Table: volume per atom and density for crystals that contain mercury

In this table you will find 6 crystals that contain mercury. I computed their volume per atom and density with WC, running Quantum ESPRESSO 7.5. Unlike the other values, the mean atomic mass follows from the chemical formula and not from the calculations.

```
crystal   structure  mean atomic mass (u)  volume per atom (Å³)  density (g/cm³)
HgTe       wurtzite                 164.1                34.959            7.795
MgHg3Te4      P-43m                 142.1                34.565            6.825
HgZnTe2        P3m1                 130.3                31.349            6.902
KLiHgTe2      I-4m2                 100.4                30.237            5.512
HgCdSe2        P3m1                 117.7                28.698            6.813
CdHgSeS        P3m1                 106.0                26.836            6.559
```

On the whole, crystals with a larger volume per atom also have a higher mean atomic mass, though the rule is not strict. I would point to KLiHgTe2 and HgCdSe2 as a case that goes against this. Although KLiHgTe2 has the larger volume per atom (30.237 Å³, compared with 28.698 Å³), its mean atomic mass (100.4 u) is lower than that of HgCdSe2 (117.7 u). Of the crystals in the table, HgTe has the largest volume per atom (34.959 Å³) and CdHgSeS the smallest (26.836 Å³).